Crystals of space group C2/m that contain phosphorus: Poisson's ratio, Debye temperature and formation energy

The table below lists the Poisson's ratio, Debye temperature and formation energy of 14 crystals of space group C2/m that contain phosphorus, calculated with PET-OMat-S in UPET 0.3.1.

```
crystal    Poisson's ratio  elastic Debye temperature (K)  formation energy (eV/atom)
Ru3OsP8               0.22                          589.4                     −0.5965
RuOs3P8               0.23                          523.0                     −0.5471
CaBe2AsP              0.23                          503.6                     −0.6812
SrCaZn4P4             0.23                          379.8                     −0.7008
TaAsP                 0.25                          370.1                     −0.5153
TaNb3P4               0.35                          366.3                     −0.5724
TaNb2P3               0.35                          347.3                     −0.5812
TaNb4P5               0.36                          347.1                     −0.5800
Ni3P2Cl2              0.34                          341.8                     −0.4302
YGaInP3               0.31                          307.9                     −0.4058
Al3In5P8              0.36                          256.4                     −0.0402
LiPSe2                0.22                          218.1                     −0.5019
Na7Ag2P3              0.32                          200.3                     −0.2285
Au2As2P               0.35                          188.3                     −0.0119
```

The formation energy ranges from −0.7008 eV/atom for SrCaZn4P4 up to −0.0119 eV/atom for Au2As2P. There is a clear tendency in the table. Crystals whose formation energy is higher usually have a Debye temperature that is lower. One pair that goes against it is RuOs3P8 (formation energy −0.5471 eV/atom, Debye temperature 523.0 K) and TaNb2P3 (formation energy −0.5812 eV/atom, Debye temperature 347.3 K). RuOs3P8 has the higher formation energy, yet its Debye temperature is higher. TaAsP is another exception: its formation energy is higher than that of TaNb4P5 (−0.5153 eV/atom against −0.5800 eV/atom), yet its Debye temperature is higher (370.1 K against 347.1 K).